In this exercise we work with 10 crystals of space group C2/m, whose band gaps were computed at the PBE level in SIESTA. These values were computed on structures relaxed beforehand with PBE+D3(BJ). Keep in mind that the mean atomic mass follows from the formula alone.

| crystal | band gap (eV) | mean atomic mass (u) |
|---|---|---|
| YCl3 | 4.47 | 48.8 |
| WMoS4 | 0.82 | 68.0 |
| HfPt2S6 | 0.77 | 84.6 |
| BiSe2 | 0.61 | 122.3 |
| HfPt2Se6 | 0.18 | 115.8 |
| NbSbCl8 | 0.00 | 49.8 |
| HfPt2Te6 | 0.00 | 148.2 |
| Ta2PdS6 | 0.00 | 73.4 |
| TaNbSe2S2 | 0.00 | 82.7 |
| NbSbH8 | 0.00 | 22.3 |

For this set, knowing band gap tells us little about mean atomic mass. Consider the series HfPt2S6 0.77 eV, HfPt2Se6 0.18 eV, HfPt2Te6 0.00 eV. One element is replaced by the next heavier member of its group each time, and each step lowers the band gap.